This entry holds the surface energy, mean nearest-neighbour distance and work function of 12 films that contain silicon, as calculated with LDA in VASP 6.6.1.

```
crystal          crystal structure    film  surface energy (J/m²)  mean nearest-neighbour distance (Å)  work function (eV)
NaAlSi(100)                 P4/nmm   6.1 Å                   0.81                               2.6759               3.964
TiSi(100)                     Cmmm   3.6 Å                   1.88                               2.6425               3.975
La2NiSi3(11-20)              P-6m2   4.0 Å                   1.41                               2.4542               4.015
SrAg2Si2(100)               I4/mmm   6.5 Å                   1.20                               2.5682               4.111
ZrTiSi4(010)                  Pmmn   3.6 Å                   1.87                               2.4522               4.392
MoSiGe(110)                   I4mm  11.4 Å                   2.27                               2.5544               4.468
TiTaSi4(010)                P2_1/m   3.6 Å                   1.92                               2.4360               4.596
Si2Sn(110)                I4_1/amd   3.5 Å                   1.04                               2.4187               4.627
MnSiSb2(11-20)                P3m1   5.9 Å                   0.26                               2.4020               4.690
PdSi(001)                     Pnma  12.1 Å                   1.90                               2.4056               4.783
TaSi(0001)                P6_3/mmc  19.7 Å                   1.55                               2.4353               4.837
PdPtSi2(010)                Pmn2_1   5.5 Å                   1.90                               2.3797               5.253
```

Broadly, a larger mean nearest-neighbour distance comes with a smaller work function in this table, although the pattern is not strict. For TaSi(0001) and MnSiSb2(11-20) the order is different: TaSi(0001) has the larger mean nearest-neighbour distance (2.4353 Å versus 2.4020 Å), while its work function (4.837 eV) is larger than that of MnSiSb2(11-20) (4.690 eV). PdPtSi2(010) has the largest work function here, at 5.253 eV, and NaAlSi(100) the smallest, at 3.964 eV.